For 14 point defects in crystals that contain tantalum, the change in volume per atom and substitution energy were calculated with LDA using the unnamed code and are given below.

| crystal | crystal structure | defect | change in volume (%) | substitution energy (eV) |
|---|---|---|---|---|
| TaNbC2 | P-6m2 | Mo-doped, cell of 36 atoms | -0.6 | 0.04 |
| TiTa3C3 | R3m | Nb-doped, cell of 28 atoms | 0.1 | 0.08 |
| YTaC2 | R-3m | Zr-doped, cell of 28 atoms | 1.3 | 0.20 |
| TaNb2C3 | Immm | Zr-doped, +2% biaxial strain in the (001) plane, cell of 30 atoms | 0.5 | -0.74 |
| TiTaW2Mo4 | R-3m | Hf-doped, cell of 32 atoms | 0.8 | 0.35 |
| TaRe | Cmmm | Hf-doped, cell of 32 atoms | 0.4 | 0.04 |
| Ta2NbN3 | R32 | V-doped, cell of 24 atoms | -1.6 | 0.29 |
| TiTaAl2 | C2/m | Zn-doped, cell of 36 atoms | -0.3 | 0.45 |
| HfTa2C3 | Immm | B-doped, −1.5% biaxial strain in the (001) plane, cell of 30 atoms | 0.3 | 0.46 |
| Hf3TaNb2N6 | P3m1 | V-doped, cell of 48 atoms | -1.1 | 1.52 |
| TiTaNbC3 | P3m1 | Sn-doped, cell of 24 atoms | 1.5 | 5.98 |
| Cs2RbTaO8 | I-42m | As-doped, cell of 24 atoms | 5.9 | 2.61 |
| Ta2Nb4C3 | Cm | Hf-doped, cell of 27 atoms | 0.7 | 0.01 |
| Mg2TaPt3 | P4/mmm | Zn-doped, cell of 24 atoms | -0.9 | 0.42 |

Among these crystals, the change in volume per atom of As-doped Cs2RbTaO8 is largest, at 5.9 %. That of V-doped Ta2NbN3 is smallest, at -1.6 %. No consistent trend connects the change in volume per atom with the substitution energy here.